Volume per atom and density of crystals that contain magnesium: calculated values

Below, 12 crystals that contain magnesium are listed together with their volume per atom and density, which were obtained from PBEsol calculations in VASP. The mean atomic mass is included for reference and follows from the formula rather than from the calculations.

| crystal | volume per atom (Å³) | mean atomic mass (u) | density (g/cm³) |
|---|---|---|---|
| MgSb (rock salt) | 25.33 | 73 | 4.79 |
| MgAgH3 (Cmcm) | 9.55 | 27 | 4.70 |
| MgI2 (CdI2 type) | 34.56 | 93 | 4.45 |
| MgSiSb2 (I-42d) | 30.00 | 74 | 4.09 |
| Ba3Mg (Fm-3m) | 45.95 | 109 | 3.94 |
| MgI (wurtzite) | 33.86 | 76 | 3.71 |
| KMgBr3 (cubic perovskite) | 29.28 | 61 | 3.44 |
| Mg3ZnS4 (P4mm) | 16.99 | 33 | 3.26 |
| MgAl2C2 (P-3m1) | 11.38 | 20 | 2.98 |
| MgSi (P4/mmm) | 16.93 | 26 | 2.57 |
| Mg4H7F (Imm2) | 10.18 | 10 | 1.68 |
| MgH2 (fluorite) | 8.75 | 9 | 1.67 |

Of all entries, MgSb has the highest density, at 4.79 g/cm³, while MgH2 has the lowest, at 1.67 g/cm³. Crystals with a higher density tend to have a higher mean atomic mass as well. One exception is given by MgSb, whose density (4.79 g/cm³) is higher than that of Ba3Mg (3.94 g/cm³) while its mean atomic mass (73 u) is lower than that of Ba3Mg (109 u). Heavier atoms are found in Ba3Mg than in MgSb, yet Ba3Mg is the less dense. Density equals the mean atomic mass divided by the volume per atom, and the volume per atom of Ba3Mg, 45.95 Å³, is sufficiently larger than that of MgSb, 25.33 Å³, to explain this. Among the crystals, 3 contain hydrogen. Their mean density is 2.68 g/cm³, against 3.69 g/cm³ for the remainder. Although MgSb and MgAgH3 have almost equal densities (4.79 g/cm³ and 4.70 g/cm³), their mean atomic masses are clearly different, at 73 u and 27 u.